Crystals that contain aluminium: density, mean nearest-neighbour distance, band gap and elastic constant C11

For 12 crystals that contain aluminium we calculated the density, mean nearest-neighbour distance, band gap and elastic constant C11 with LDA in CP2K 2026.2, and the results are gathered in the table below. LDA usually gives volumes slightly smaller than measured, and so densities that are slightly too high.

```
crystal,structure,density (g/cm³),mean nearest-neighbour distance (Å),band gap (eV),C11 (GPa)
AlN,zinc blende,3.35,1.876,3.25,297.9
Al2GaP3,I-4m2,3.01,2.346,1.45,168.0
Al2GaP3,P3m1,3.01,2.346,1.42,167.8
Al2TlP3,I-4m2,4.43,2.391,1.12,143.2
Al2InAs3,I-4m2,4.55,2.471,1.08,126.7
AlGaInN3,P3m1,5.76,1.938,0.95,307.6
AlGa2Sb3,I-4m2,5.26,2.627,0.50,107.0
AlGaPN,R3m,3.90,2.016,0.00,185.7
Al2GaNi2,P3m1,6.18,2.383,0.00,274.0
Ca3Al,Fm-3m,2.07,3.372,0.00,37.8
AlInSbAs,P3m1,5.04,2.538,0.00,99.9
AlNi,CsCl type,6.32,2.445,0.00,242.1
```

- Looking at the elastic constant C11, the values span from 37.8 GPa for Ca3Al to 307.6 GPa for AlGaInN3.
- Crystals with a higher elastic constant C11 mostly have a smaller mean nearest-neighbour distance, although the trend is not strict.
- AlNi and Al2GaP3 (P3m1) break the pattern: AlNi has the higher elastic constant C11 of the two (242.1 GPa versus 167.8 GPa), and still its mean nearest-neighbour distance (2.445 Å) is larger than that of Al2GaP3 (P3m1) (2.346 Å).
- A further exception is found in Al2GaNi2 and AlGaPN, where Al2GaNi2 has the higher elastic constant C11 of the two (274.0 GPa versus 185.7 GPa) while its mean nearest-neighbour distance (2.383 Å) is larger than that of AlGaPN (2.016 Å).
- For the 3 crystals that contain nitrogen, the elastic constant C11 averages 263.7 GPa, whereas the other crystals come to 151.8 GPa on average.